# Computed maximum zone-centre phonon frequency without LO shift and mean nearest-neighbour distance of crystals of space group P4/mmm

The data set covers 14 crystals of space group P4/mmm. For each crystal it gives maximum zone-centre phonon frequency without LO shift and mean nearest-neighbour distance, calculated with PBE using the unnamed code.

<table>
<tr><th>crystal</th><th>max. phonon at Γ, no LO shift (cm⁻¹)</th><th>mean nearest-neighbour distance (Å)</th></tr>
<tr><td>Y2ZnPt</td><td>181</td><td>3.046</td></tr>
<tr><td>LaZnPt2</td><td>162</td><td>2.845</td></tr>
<tr><td>EuPd2As2</td><td>205</td><td>2.717</td></tr>
<tr><td>CaMgNb2P4</td><td>445</td><td>2.603</td></tr>
<tr><td>Ti2MnFe</td><td>341</td><td>2.571</td></tr>
<tr><td>Cs2ZrCl2F4</td><td>580</td><td>2.560</td></tr>
<tr><td>Al2CoRu</td><td>376</td><td>2.545</td></tr>
<tr><td>Al5Ni2Cu3</td><td>355</td><td>2.535</td></tr>
<tr><td>NbSn2BiO6</td><td>680</td><td>2.238</td></tr>
<tr><td>TaVC2</td><td>678</td><td>2.166</td></tr>
<tr><td>KScNb2O6</td><td>755</td><td>2.147</td></tr>
<tr><td>LuYTi2O6</td><td>722</td><td>2.094</td></tr>
<tr><td>LaTi2CuO6</td><td>746</td><td>2.090</td></tr>
<tr><td>LiGe2BiO6</td><td>817</td><td>2.035</td></tr>
</table>

The mean nearest-neighbour distance ranges from 2.035 Å for LiGe2BiO6 to 3.046 Å for Y2ZnPt. Crystals with a larger mean nearest-neighbour distance mostly have a lower maximum zone-centre phonon frequency without LO shift. CaMgNb2P4 and Al5Ni2Cu3 are one exception to this. The mean nearest-neighbour distance of CaMgNb2P4 is larger (2.603 Å against 2.535 Å). Its maximum zone-centre phonon frequency without LO shift is higher (445 cm⁻¹ against 355 cm⁻¹).